The table below collects the formation energy, lattice parameter a and density for 11 crystals of space group P4/m that contain oxygen, computed with r2SCAN in the unnamed code. Mean atomic mass is different: there is no calculation behind it, just the chemical formula.

| crystal | formation energy (eV/atom) | mean atomic mass (u) | a (Å) | density (g/cm³) |
|---|---|---|---|---|
| Sr4Zr2HfTiO12 | -3.558 | 47.6 | 5.70 | 5.9 |
| Li2HfWO6 | -2.660 | 47.2 | 5.41 | 6.8 |
| Li2NbSbO6 | -2.190 | 32.5 | 5.36 | 4.8 |
| Li2NbBiO6 | -1.887 | 41.2 | 5.48 | 5.7 |
| Li2VBiO6 | -1.655 | 37.0 | 5.31 | 5.5 |
| Li2WSiO6 | -2.362 | 32.2 | 5.02 | 5.7 |
| Li2BiAsO6 | -1.236 | 39.4 | 5.26 | 6.0 |
| Li2NbVO6 | -2.482 | 25.4 | 5.21 | 4.1 |
| Li2WSnO6 | -2.077 | 41.2 | 5.38 | 6.1 |
| Li2BiSbO6 | -1.394 | 44.1 | 5.46 | 6.1 |
| Li2TiWO6 | -2.566 | 34.2 | 5.26 | 5.4 |

On the whole, mean atomic mass and lattice parameter a go up together, in the sense that crystals whose mean atomic mass is higher mostly have a larger lattice parameter a. Take Li2BiAsO6 and Li2NbSbO6, though. The mean atomic mass of Li2BiAsO6 is higher, 39.4 u to 32.5 u, but its lattice parameter a, at 5.26 Å, is smaller than the 5.36 Å of Li2NbSbO6. Nothing in the table has a lattice parameter a above that of Sr4Zr2HfTiO12, 5.70 Å, or below that of Li2WSiO6, 5.02 Å.